Calculations with PBEsol in VASP 6.6.1 gave the maximum zone-centre phonon frequency without LO shift, minimum optical phonon frequency, elastic constant C11 and Poisson's ratio of 8 crystals that contain lithium. The table shows the results.

```
crystal            max. phonon at Γ, no LO shift (cm⁻¹)  min. optical phonon at Γ (cm⁻¹)  C11 (GPa)  Poisson's ratio
Li2ZnSnS4 (I-42m)                                 388.2                            90.21         64             0.32
NaLiTa2O6 (Fm-3m)                                 984.0                          -201.46        479             0.27
LiMgAuSn (F-43m)                                  302.8                           103.02         77             0.37
Li7VO6 (R3)                                       700.3                           177.34        161             0.28
LiAl (Fd-3m)                                      368.3                           272.62         73             0.21
LiAlC2O6 (R-3)                                   1446.0                           229.85        258             0.23
Li3AuO (Pm-3m)                                    515.4                           156.15         94             0.23
LiCu2Si (Heusler)                                 447.2                           139.31        154             0.28
```

In most cases, a higher elastic constant C11 comes with a higher maximum zone-centre phonon frequency without LO shift. LiMgAuSn and Li2ZnSnS4 break the pattern. The elastic constant C11 is 77 GPa for LiMgAuSn and 64 GPa for Li2ZnSnS4. The maximum zone-centre phonon frequency without LO shift is 302.8 cm⁻¹ for LiMgAuSn and 388.2 cm⁻¹ for Li2ZnSnS4, so that of LiMgAuSn is lower.

The table lists imaginary frequencies as negative numbers. Any such mode means the structure is not stable as given. Calculations of this kind cannot tell whether each crystal can be made. Some of them are known only on paper.